A look at density of states near the Fermi level and work function in films with (101) faces that contain germanium

Here are 8 films with (101) faces that contain germanium, with their density of states near the Fermi level and work function as calculated with PBEsol using VASP.

```
crystal            crystal structure                     film  DOS within 0.2 eV of the Fermi level (states/eV per atom)  work function (eV)
FeGe2(101)                    I4/mcm                    3.7 Å                                                        0.7               4.544
NiRuSi3Ge(101)                     –  13 Å, Ge at the surface                                                        0.3               4.527
LiHf3Ge2(101)                      –   8 Å, Li at the surface                                                        0.8               3.809
Ca3Co6Ge2As4(101)                  –  11 Å, Ge at the surface                                                        0.8               4.452
Hf2Ge(101)                    I4/mcm                    6.2 Å                                                        0.9               3.523
ZrGeSb(101)                   P4/nmm                    3.5 Å                                                        0.8               4.189
W3Si4Ge2(101)                      –   9 Å, Ge at the surface                                                        0.4               4.899
Hf3ZnGe2(101)                      –   8 Å, Zn at the surface                                                        0.5               4.240
```

Looking at work function alone, W3Si4Ge2(101) leads with 4.899 eV, and Hf2Ge(101) trails with 3.523 eV. By and large, the larger the work function, the lower the density of states near the Fermi level. The tendency has exceptions, among them FeGe2(101) and NiRuSi3Ge(101). Although the work function of FeGe2(101) is larger, at 4.544 eV against 4.527 eV, its density of states near the Fermi level is higher: 0.7 states/eV per atom against 0.3 states/eV per atom. With a work function of 4.544 eV against 4.527 eV, FeGe2(101) and NiRuSi3Ge(101) are close in that respect. Their densities of states near the Fermi level are not, at 0.7 states/eV per atom and 0.3 states/eV per atom. For work function, the 3 crystals that contain hafnium average 3.857 eV, against 4.522 eV for the others.